## Fermi velocity, degree of spin polarisation near the Fermi level and net spin moment per atom of crystals that contain manganese

The table lists Fermi velocity, degree of spin polarisation near the Fermi level and net spin moment per atom for 7 crystals that contain manganese, calculated with r2SCAN+rVV10 in VASP. Before these calculations, the structures were relaxed with LDA. Mean atomic masses are listed for reference. They follow from the formula alone.

```json
[
  {"crystal": "MnCrAl2 (Heusler)", "mean atomic mass (u)": 40, "mean Fermi velocity (×10⁵ m/s)": 4.5, "degree of spin polarisation (%)": 67, "net moment per atom (μB)": 1.2},
  {"crystal": "MnAl2Ni (P4/mmm)", "mean atomic mass (u)": 42, "mean Fermi velocity (×10⁵ m/s)": 4.8, "degree of spin polarisation (%)": 5, "net moment per atom (μB)": 0.6},
  {"crystal": "MnZn2Ni (P4/mmm)", "mean atomic mass (u)": 61, "mean Fermi velocity (×10⁵ m/s)": 4.6, "degree of spin polarisation (%)": 49, "net moment per atom (μB)": 0.8},
  {"crystal": "MnCrGa2 (Heusler)", "mean atomic mass (u)": 62, "mean Fermi velocity (×10⁵ m/s)": 4.3, "degree of spin polarisation (%)": 58, "net moment per atom (μB)": 1.2},
  {"crystal": "MnCrGe2 (Heusler)", "mean atomic mass (u)": 63, "mean Fermi velocity (×10⁵ m/s)": 5.6, "degree of spin polarisation (%)": 35, "net moment per atom (μB)": 0.7},
  {"crystal": "MnNiAg2 (P4/mmm)", "mean atomic mass (u)": 82, "mean Fermi velocity (×10⁵ m/s)": 4.5, "degree of spin polarisation (%)": 36, "net moment per atom (μB)": 1.1},
  {"crystal": "Ta2MnFe (P4/mmm)", "mean atomic mass (u)": 118, "mean Fermi velocity (×10⁵ m/s)": 4.0, "degree of spin polarisation (%)": 58, "net moment per atom (μB)": 0.2}
]
```

The degree of spin polarisation near the Fermi level ranges from 5 % for MnAl2Ni up to 67 % for MnCrAl2. Crystals with a higher Fermi velocity mostly have a lower degree of spin polarisation near the Fermi level. The tendency does not hold for MnCrAl2 and MnCrGa2. The Fermi velocity of MnCrAl2 is higher, at 4.5 ×10⁵ m/s against 4.3 ×10⁵ m/s, but its degree of spin polarisation near the Fermi level is higher: 67 % against 58 %. A mean degree of spin polarisation near the Fermi level of 30 % holds for the 3 crystals that contain nickel, compared with 54 % for the others.